Maximum atomic spin moment, distance to the site's neighbours and change in volume per atom computed for a set of point defects in crystals that contain copper

We ran PBEsol calculations in GPAW on 8 point defects in crystals that contain copper and collected their maximum atomic spin moment, distance to the site's neighbours and change in volume per atom in the table below.

```
crystal       crystal structure                      defect  max. spin moment of an atom (μB)  mean distance to neighbours (Å)  change in volume (%)
Cu3Ge                     P-6m2                     3.7% Fe                              2.73                             2.60                  0.10
CoCu5                     P-3m1                      20% Pd                              1.74                             2.60                  6.34
Cu                          fcc  Mn-doped, cell of 27 atoms                              3.36                             2.54                  0.82
Ga2CuAgSe4                  I-4  Pd-doped, cell of 32 atoms                              0.37                             2.47                  0.80
InCuSe2                   I-42d                      25% Ti                              0.64                             2.47                 −2.08
GaCuSe2                   I-42d                    12.5% Mo                              0.75                             2.42                  0.19
ZnCdCu4Sn2S8              P-42m   V-doped, cell of 32 atoms                              1.05                             2.25                 −2.07
Cu2ZnSnS4                   I-4  Cr-doped, cell of 32 atoms                              2.04                             2.23                 −2.40
```

Of all the entries, CoCu5 with 20% Pd has the largest change in volume per atom, at 6.34 %, and Cr-doped Cu2ZnSnS4 has the smallest, at −2.40 %. The change in volume per atom and the distance to the site's neighbours mostly rise together here, with a few crystals out of step. Take Pd-doped Ga2CuAgSe4 (change in volume per atom 0.80 %, distance to the site's neighbours 2.47 Å) and Cu3Ge with 3.7% Fe (change in volume per atom 0.10 %, distance to the site's neighbours 2.60 Å). The first has the larger change in volume per atom, but its distance to the site's neighbours is smaller, which goes against the trend.